For 15 crystals that contain aluminium, the table gives the minimum optical phonon frequency and volume per atom as calculated with PBE+D3(BJ) in GPAW. Only the mean atomic mass comes from the formula. It is not an outcome of the calculations.

| crystal | structure | mean atomic mass (u) | min. optical phonon at Γ (cm⁻¹) | volume per atom (Å³) |
|---|---|---|---|---|
| AlInSbAs | Pmm2 | 84.6 | 53.11 | 28.39 |
| Al3InSb2As2 | P-4m2 | 73.6 | 52.61 | 27.15 |
| AlGaSbAs | P3m1 | 73.3 | 47.35 | 25.73 |
| Al2SeS | P2_1/m | 41.2 | 63.47 | 23.04 |
| GaAlAs2 | P3m1 | 61.6 | 59.44 | 22.99 |
| Al2SeS | R3m | 41.2 | 73.44 | 22.96 |
| AlAs | wurtzite | 51.0 | 66.85 | 22.82 |
| Al3As2P | P3m1 | 43.6 | 65.49 | 21.95 |
| Al2AsP | R3m | 40.0 | 85.91 | 21.52 |
| Al2Sn | CdI2 type | 57.6 | 50.91 | 19.93 |
| LiAl | Fd-3m | 17.0 | 289.74 | 15.22 |
| AlClO | Pmmn | 26.1 | 120.66 | 15.05 |
| Al2PN | R3m | 24.7 | 149.13 | 14.93 |
| Al2B2AsPN2 | P-6m2 | 26.2 | −106.85 | 14.51 |
| AlN | wurtzite | 20.5 | 235.04 | 10.49 |

On the whole, a higher mean atomic mass goes with a lower minimum optical phonon frequency. GaAlAs2 and Al2B2AsPN2 depart from this pattern. The mean atomic mass is higher for GaAlAs2 (61.6 u) than for Al2B2AsPN2 (26.2 u), yet the minimum optical phonon frequency of GaAlAs2, at 59.44 cm⁻¹, is higher than the −106.85 cm⁻¹ found for Al2B2AsPN2. Where the table shows a negative phonon frequency, the mode is imaginary, and the structure cannot be stable in this form.